Density and minimum direct gap in a set of crystals that contain yttrium

Below are the density and minimum direct gap of 7 crystals that contain yttrium. They were calculated with r2SCAN. The program was VASP.

| crystal | structure | density (g/cm³) | minimum direct gap (eV) |
|---|---|---|---|
| YSc4Al2N7 | I4mm | 4.4 | 0.2 |
| Y2Sc5AlN8 | C222 | 4.7 | 0.6 |
| YCuO2 | R-3m | 5.0 | 3.0 |
| Y2ScAlN4 | Cmmm | 5.0 | 0.8 |
| Y3Sc2Ga3N8 | Cm | 5.5 | 1.8 |
| Y2ScGaN4 | P2/m | 5.7 | 0.9 |
| LuYAl2O6 | R3 | 6.2 | 4.9 |

The density ranges from 4.4 g/cm³ for YSc4Al2N7 to 6.2 g/cm³ for LuYAl2O6. Where the minimum direct gap is larger, the density is usually higher too. YCuO2 and Y2ScGaN4 form an exception. YCuO2 has the larger minimum direct gap of the two, with 3.0 eV against 0.9 eV. Its density, however, is lower, with 5.0 g/cm³ against 5.7 g/cm³.